**Maximum atomic spin moments of crystals that contain ruthenium: calculated values**

The table lists the maximum atomic spin moments of 11 crystals that contain ruthenium, which I calculated with PBE in CP2K 2026.2. I used structures that had been relaxed beforehand with PBEsol. Unlike the other columns, the mean atomic mass follows directly from the formula.

```
crystal,structure,mean atomic mass (u),max. spin moment of an atom (μB)
NbVRu2O8,Immm,39.50,0.48
MnRu2Ge,Heusler,82.43,3.24
TiRu2BiO6,R3,55.50,0.50
Ca3LiRuO6,R-3c,29.48,0.03
TiRuO4,P2_1/c,35.49,0.00
RuPbO3,Imma,71.25,0.91
Sr4RuSbO8,C2/m,50.09,0.00
BaSrRu2O6,Fm-3m,52.31,1.10
La2GaRuO6,P4/mmm,54.46,0.54
BaSr2Ru3O9,P4/mmm,50.65,0.00
MnGa2Ru,P4/mmm,73.86,2.83
```

Crystals with a larger maximum atomic spin moment mostly have a higher mean atomic mass as well. An exception to this tendency: NbVRu2O8 has a maximum atomic spin moment of 0.48 μB, above the 0.00 μB of BaSr2Ru3O9, but its mean atomic mass (39.50 u) is lower than that of BaSr2Ru3O9 (50.65 u). I find a further exception in Sr4RuSbO8 and Ca3LiRuO6. For Sr4RuSbO8 I get a maximum atomic spin moment of 0.00 μB and a mean atomic mass of 50.09 u, whereas Ca3LiRuO6, with the larger maximum atomic spin moment of 0.03 μB, has a mean atomic mass of 29.48 u, which is lower.